Crystals that contain hafnium: elastic constant C12, density and transverse speed of sound

Listed below are the elastic constant C12, density and transverse speed of sound of 10 crystals that contain hafnium. All values were calculated with SevenNet-l3i5 using SevenNet 0.13.0.

| crystal | structure | C12 (GPa) | density (g/cm³) | transverse speed of sound (km/s) |
|---|---|---|---|---|
| Zr3HfTi2N6 | P-3m1 | 174 | 7.74 | 4.017 |
| HfNbC2 | P-6m2 | 202 | 10.26 | 3.675 |
| ZrHfGe2O8 | I-4m2 | 75 | 6.26 | 3.651 |
| Hf2NbO6 | P-3m1 | 176 | 9.29 | 3.221 |
| Hf2TaC2N | P-3m1 | 177 | 13.45 | 3.208 |
| SrHf2PbO6 | P4/mmm | 83 | 8.70 | 3.173 |
| HfTiCO | R3m | 139 | 9.16 | 2.957 |
| HfTiMn2O6 | R3 | 139 | 6.06 | 2.908 |
| Hf3CrN4 | Pm-3m | 141 | 11.97 | 2.814 |
| HfCrN2 | P4/mmm | 193 | 10.14 | 2.701 |

The elastic constant C12 mostly increases along with the density. An exception is Hf2TaC2N: its density is higher than that of HfNbC2 (13.45 g/cm³ against 10.26 g/cm³), yet its elastic constant C12 is lower (177 GPa against 202 GPa). HfTiCO and Zr3HfTi2N6 also run counter to the tendency, since for HfTiCO a higher density (9.16 g/cm³ vs. 7.74 g/cm³ for Zr3HfTi2N6) is accompanied by a lower elastic constant C12 (139 GPa vs. 174 GPa for Zr3HfTi2N6). Among the crystals listed, the elastic constant C12 is highest for HfNbC2 at 202 GPa and lowest for ZrHfGe2O8 at 75 GPa.